# Point defects in crystals that contain chlorine and their calculated maximum gap near the Fermi level, distance to the site's neighbours and maximum atomic spin moment

All maximum gap near the Fermi level, distance to the site's neighbours and maximum atomic spin moment values for the 6 point defects in crystals that contain chlorine below were calculated in GPAW at the PBEsol level.

```
crystal    crystal structure                                                             defect  max. gap near the Fermi level (eV)  mean distance to neighbours (Å)  max. spin moment of an atom (μB)
Li5PS4Cl2               Amm2                                                           6.25% Bi                               0.868                             2.56                              0.26
MgCdCl4                  I-4                                         In-doped, cell of 30 atoms                               2.576                             2.61                              0.24
CsRbCl2               P4/mmm                                         Se-doped, cell of 32 atoms                               3.313                             3.44                              0.35
Cs2BrCl               P4/mmm                     25% S, +1.2% biaxial strain in the (001) plane                               3.664                             3.89                              0.42
LiCl                    R-3m  Cd-doped, +1% biaxial strain in the (111) plane, cell of 32 atoms                               3.813                             2.77                              0.26
KCl                rock salt                                                            12.5% O                               3.831                             2.97                              0.53
```

There is a general tendency for the maximum atomic spin moment to be larger in crystals whose distance to the site's neighbours is larger. This is not without exceptions. In-doped MgCdCl4, whose distance to the site's neighbours of 2.61 Å is larger than that of Li5PS4Cl2 with 6.25% Bi (2.56 Å), has a maximum atomic spin moment of 0.24 μB, which is smaller than the 0.26 μB of Li5PS4Cl2 with 6.25% Bi. Among the entries, Cs2BrCl with 25% S has the largest distance to the site's neighbours at 3.89 Å, while Li5PS4Cl2 with 6.25% Bi has the smallest, at 2.56 Å.